For 12 crystals of space group Cm we collect here the Debye temperature, longitudinal speed of sound and mean nearest-neighbour distance, obtained from calculations with MACE-MPA-0 in MACE 0.3.16.

| crystal | elastic Debye temperature (K) | longitudinal speed of sound (km/s) | mean nearest-neighbour distance (Å) |
|---|---|---|---|
| Al4B2O | 478 | 7.023 | 1.85 |
| Sn4Te2SeS5 | 215 | 3.397 | 2.68 |
| Si5GeSnC5 | 605 | 7.782 | 1.97 |
| Al6Ga2As7P | 357 | 5.790 | 2.45 |
| InCoAgSe3 | 167 | 3.215 | 2.46 |
| Ti3NbO8 | 505 | 7.398 | 1.89 |
| Zn4Cd2Te3S3 | 217 | 3.750 | 2.49 |
| Cd2MoSiO7 | 350 | 5.156 | 1.82 |
| Zr4Si5Ge3 | 534 | 6.780 | 2.61 |
| SiPb2C | 143 | 2.489 | 2.24 |
| Al2GaAs3 | 337 | 5.497 | 2.48 |
| VMoGe3As | 438 | 5.536 | 2.66 |

In this set, no crystal exceeds Si5GeSnC5 in Debye temperature (605 K), and none falls below SiPb2C (143 K). On the whole, the Debye temperature is higher in crystals whose longitudinal speed of sound is higher, although not in every case. A counterexample is provided by Al4B2O and Zr4Si5Ge3. With a longitudinal speed of sound of 7.023 km/s, Al4B2O lies above Zr4Si5Ge3 at 6.780 km/s, but its Debye temperature, at 478 K, is lower than the 534 K found for Zr4Si5Ge3. For the 3 crystals that contain germanium, the Debye temperature averages 526 K. The other crystals in the table average 308 K.